The table lists the band gaps of 14 crystals that contain zirconium, calculated with LDA in Elk. We take the crystal structures from an earlier relaxation with r2SCAN+D3(BJ). The mean atomic mass does not come from the calculations. It follows from the formula.

| crystal | structure | mean atomic mass (u) | band gap (eV) |
|---|---|---|---|
| ZrHfTe2Se2 | P-3m1 | 113.81 | 0.00 |
| ZrPbBr6 | P312 | 97.23 | 2.54 |
| ZrSe2 | P4_2/nmc | 83.06 | 0.35 |
| ZrSe2 | P6_3/mmc | 83.06 | 0.00 |
| ZrBr4 | P2/c | 82.17 | 2.67 |
| Zr3Se4S2 | P-3m1 | 72.63 | 0.19 |
| ZrSnSe2S2 | P3m1 | 72.00 | 0.42 |
| ZrSeS | P3m1 | 67.42 | 0.51 |
| ZrSeS | C2/m | 67.42 | 0.51 |
| Zr3Se2S4 | P-1 | 62.21 | 0.53 |
| ZrS2 | P6_3/mmc | 51.78 | 0.00 |
| ZrS2 | CdI2 type | 51.78 | 0.75 |
| ZrCl4 | P2/c | 46.60 | 3.43 |
| ZrTiS4 | P-3m1 | 44.56 | 0.15 |

Knowing the band gap tells us little about the mean atomic mass here. Crystals that contain selenium (8 of them) reach a mean band gap of 0.31 eV, against 1.59 eV for the rest.

The band gaps here come from LDA, which usually gives smaller values than experiment.